Crystals of space group P4/mmm: elastic constant C44, Poisson's ratio and elastic constant C12

For each of 12 crystals of space group P4/mmm, the table gives the elastic constant C44, Poisson's ratio and elastic constant C12 as calculated with PBEsol in Quantum ESPRESSO 7.5.

| crystal | C44 (GPa) | Poisson's ratio | C12 (GPa) |
|---|---|---|---|
| Ba2ScTaO6 | 91 | 0.24 | 90 |
| KLaTi2O6 | 98 | 0.26 | 97 |
| VWSi4 | 218 | 0.17 | 156 |
| SrCaPCl | 23 | 0.22 | 30 |
| K2AlF5 | 12 | 0.27 | 5 |
| BaSrH4 | 22 | 0.24 | 17 |
| Sr2SbF | 24 | 0.22 | 35 |
| Mg3ZnSe4 | 43 | 0.23 | 39 |
| Ca2MgSbN | 67 | 0.18 | 17 |
| Ba2SbF | 19 | 0.24 | 31 |
| Ca2SbF | 29 | 0.22 | 41 |
| Sr2ScTaO6 | 67 | 0.26 | 80 |

The elastic constant C12 ranges from 5 GPa for K2AlF5 to 156 GPa for VWSi4. The elastic constants C12 and elastic constants C44 broadly rise together: crystals with a higher elastic constant C12 mostly show a higher elastic constant C44. Sr2SbF is an exception: its elastic constant C12 is higher than that of Ca2MgSbN (35 GPa against 17 GPa), yet its elastic constant C44 is lower (24 GPa against 67 GPa).